Calculated effective electron mass and band gap for crystals that contain germanium

Listed here are 8 crystals that contain germanium with their effective electron mass and band gap, as calculated with MS2 in VASP. The structures used here had been relaxed beforehand with PBE, not with the method of the calculations themselves. Mean atomic masses are taken from the formula of each crystal. They are not calculated results.

\begin{tabular}{lrrrr}
\hline
crystal & structure & electron mass (mₑ) & band gap (eV) & mean atomic mass (u) \\
\hline
SiGeO4 & F-43m & 0.456 & 4.21 & 27 \\
Ge5Te2SeS2 & I4mm & 0.213 & 0.39 & 76 \\
TiGe2SnO6 & P4/mmm & 0.291 & 1.74 & 41 \\
TiGeO4 & Pmn2\_1 & 0.562 & 1.94 & 31 \\
ZrGeO4 & Pmn2\_1 & 0.370 & 2.07 & 38 \\
HfGeO4 & Cmmm & 0.320 & 1.75 & 53 \\
GeSnTeSe & R3m & 0.341 & 0.42 & 99 \\
GeSnO4 & Pmn2\_1 & 0.178 & 1.00 & 43 \\
\hline
\end{tabular}

No crystal here exceeds the band gap of SiGeO4, which is 4.21 eV, and none falls below that of Ge5Te2SeS2, which is 0.39 eV. On the whole, the mean atomic mass is lower where the band gap is larger. Compare ZrGeO4 and TiGeO4. Although the band gap of ZrGeO4 (2.07 eV) is larger than that of TiGeO4 (1.94 eV), the mean atomic mass of ZrGeO4 (38 u) is higher than that of TiGeO4 (31 u).

Not all of these crystals need be possible to make, and calculations of this kind cannot settle the question. Some exist only on paper.